# Elastic constant C33, elastic constant C11 and maximum zone-centre phonon frequency without LO shift for crystals of space group P-3m1

Below are 12 crystals of space group P-3m1 with their elastic constant C33, elastic constant C11 and maximum zone-centre phonon frequency without LO shift. All values come from SevenNet-l3i5 calculations run in SevenNet 0.13.0.

```
crystal     C33 (GPa)  C11 (GPa)  max. phonon at Γ, no LO shift (cm⁻¹)
TaAlN2          724.3     583.50                                752.40
ZrVN2           653.0     392.61                                543.61
Zr2RuN3         292.3     314.60                                469.23
Ba2SrTi3O9      304.5     300.41                                732.82
Ba2SrHf3O9      274.0     285.83                                790.42
Hf2AlW2C3       210.7     256.94                                695.51
CoIr2Si6        256.3     158.41                                385.98
Cu2SiSnO4       377.8     151.31                                644.11
CdCu2SiO4       337.6     137.71                                722.60
Mg2ZrHfSi2      119.6     101.25                                326.45
Rb2ZnPtCl6       42.8      26.31                                264.02
KTlCl2           32.7      22.70                                146.32
```

Sorting by elastic constant C33 roughly sorts by maximum zone-centre phonon frequency without LO shift too: a higher elastic constant C33 mostly goes with a higher maximum zone-centre phonon frequency without LO shift. ZrVN2 and Ba2SrHf3O9 break the pattern. ZrVN2 has the higher elastic constant C33, 653.0 GPa to 274.0 GPa, but its maximum zone-centre phonon frequency without LO shift is lower, 543.61 cm⁻¹ to 790.42 cm⁻¹. Crystals that contain oxygen (4 of them) average 722.49 cm⁻¹ in maximum zone-centre phonon frequency without LO shift, compared with 447.94 cm⁻¹ for the remaining entries.